Using VASP, the minimum direct gap, formation energy and mean nearest-neighbour distance of 15 crystals that contain barium were calculated with PBE. The results are tabulated below.

| crystal | structure | minimum direct gap (eV) | formation energy (eV/atom) | mean nearest-neighbour distance (Å) |
|---|---|---|---|---|
| Ba2TiSi2O8 | P4bm | 3.9 | -3.048 | 1.80 |
| BaHf2PbO6 | Pmm2 | 3.6 | -2.992 | 2.20 |
| BaCdCl2F2 | R-3m | 3.0 | -2.068 | 2.71 |
| Ba3CaNb2O9 | P-3m1 | 2.9 | -2.973 | 2.19 |
| BaPbBr2F2 | R-3m | 2.8 | -2.141 | 2.90 |
| BaSc2HfO6 | R32 | 2.8 | -3.173 | 2.07 |
| Ba2SrO3 | P-3m1 | 2.4 | -2.544 | 2.72 |
| Ba2ZnMoO6 | Fm-3m | 2.3 | -2.337 | 2.16 |
| Ba3Se2S | P-6m2 | 2.2 | -2.001 | 3.29 |
| BaAgF3 | cubic perovskite | 2.1 | -2.375 | 2.48 |
| Ba3ZrTi2O9 | Cmmm | 2.1 | -3.147 | 2.18 |
| BaSrZrPbO6 | Pmmm | 1.7 | -2.477 | 2.28 |
| BaSr2AsP | P4mm | 1.3 | -0.912 | 3.00 |
| BaSnF6 | P2/m | 1.0 | -2.753 | 2.18 |
| BaCu2PBr | I4mm | 0.7 | -0.765 | 2.71 |

BaCu2PBr shows the highest formation energy of the table and BaSc2HfO6 the lowest. In general, the formation energy is higher where the mean nearest-neighbour distance is larger. An exception is seen for BaHf2PbO6 and Ba2ZnMoO6: BaHf2PbO6 has the larger mean nearest-neighbour distance of the two (2.20 Å against 2.16 Å), yet its formation energy is lower (-2.992 eV/atom against -2.337 eV/atom). The crystals Ba2SrO3 and BaCu2PBr have nearly the same mean nearest-neighbour distance (2.72 Å and 2.71 Å) but clearly different values of formation energy (-2.544 eV/atom and -0.765 eV/atom).

Whether all of these crystals can be made is not shown by calculations of this kind, and some exist only on paper.